**Density, formation energy and net spin moment per atom across crystals of four elements**

Listed are 6 crystals of four elements with their density, formation energy and net spin moment per atom, as calculated with PBE+D3(BJ) in VASP 6.6.1. Mean atomic masses are taken from the formulas, not from the calculations.

| crystal | structure | density (g/cm³) | formation energy (eV/atom) | net moment per atom (μB) | mean atomic mass (u) |
|---|---|---|---|---|---|
| NbReW2S8 | P3m1 | 7.117 | -0.858 | 0.04 | 75.3 |
| Hf2VSnSe8 | P-3m1 | 6.885 | -0.885 | 0.09 | 96.5 |
| MgCrPCl | R3m | 3.167 | -0.668 | 1.00 | 35.7 |
| VWMo2Se8 | P-6m2 | 7.457 | -0.651 | 0.07 | 88.2 |
| Ti2VSnSe8 | P-3m1 | 5.772 | -0.772 | 0.09 | 74.8 |
| HfVSe3S | Pm | 6.629 | -1.027 | 0.19 | 83.1 |

The largest net spin moment per atom is found for MgCrPCl and the smallest net spin moment per atom for NbReW2S8, at 1.00 μB and 0.04 μB. The density and the net spin moment per atom largely run against each other: a higher density usually comes with a smaller net spin moment per atom. An exception: the density of VWMo2Se8 is higher than that of NbReW2S8 (7.457 g/cm³ against 7.117 g/cm³), whereas its net spin moment per atom is larger (0.07 μB against 0.04 μB). These results say nothing about whether each crystal can be made, and some of them exist only as calculated structures.